Calculated shear modulus, formation energy, elastic constant C11 and bulk modulus for a set of crystals that contain gallium

Tabulated are calculated shear modulus, formation energy, elastic constant C11 and bulk modulus (PBE, the unnamed code) for 7 crystals that contain gallium.

```json
[
  {"crystal": "GaInSe3", "structure": "P6_3/mmc", "shear modulus (GPa)": 16.1, "formation energy (eV/atom)": -0.376, "C11 (GPa)": 74.0, "bulk modulus (GPa)": 53.60},
  {"crystal": "Al2GaTlSb4", "structure": "P-4m2", "shear modulus (GPa)": 23.6, "formation energy (eV/atom)": -0.075, "C11 (GPa)": 77.3, "bulk modulus (GPa)": 42.06},
  {"crystal": "Li2GaPt", "structure": "F-43m", "shear modulus (GPa)": 32.5, "formation energy (eV/atom)": -0.661, "C11 (GPa)": 99.1, "bulk modulus (GPa)": 82.63},
  {"crystal": "Ga3SbAs2", "structure": "I-4m2", "shear modulus (GPa)": 35.0, "formation energy (eV/atom)": -0.260, "C11 (GPa)": 106.0, "bulk modulus (GPa)": 54.10},
  {"crystal": "AlGaSbAs", "structure": "R3m", "shear modulus (GPa)": 34.0, "formation energy (eV/atom)": -0.271, "C11 (GPa)": 106.2, "bulk modulus (GPa)": 54.67},
  {"crystal": "Al2Ga2SbAs3", "structure": "R3m", "shear modulus (GPa)": 36.0, "formation energy (eV/atom)": -0.345, "C11 (GPa)": 112.1, "bulk modulus (GPa)": 58.61},
  {"crystal": "YGaO3", "structure": "R32", "shear modulus (GPa)": 58.5, "formation energy (eV/atom)": -2.549, "C11 (GPa)": 267.8, "bulk modulus (GPa)": 158.72}
]
```

Extremes of formation energy: Al2GaTlSb4 at -0.075 eV/atom and YGaO3 at -2.549 eV/atom. Formation energy and bulk modulus tend to move in opposite directions across the table. An exception is AlGaSbAs: its formation energy is higher than that of GaInSe3 (-0.271 eV/atom against -0.376 eV/atom), yet its bulk modulus is higher (54.67 GPa against 53.60 GPa). The 4 crystals that contain antimony have a mean formation energy of -0.238 eV/atom, against -1.195 eV/atom for the rest.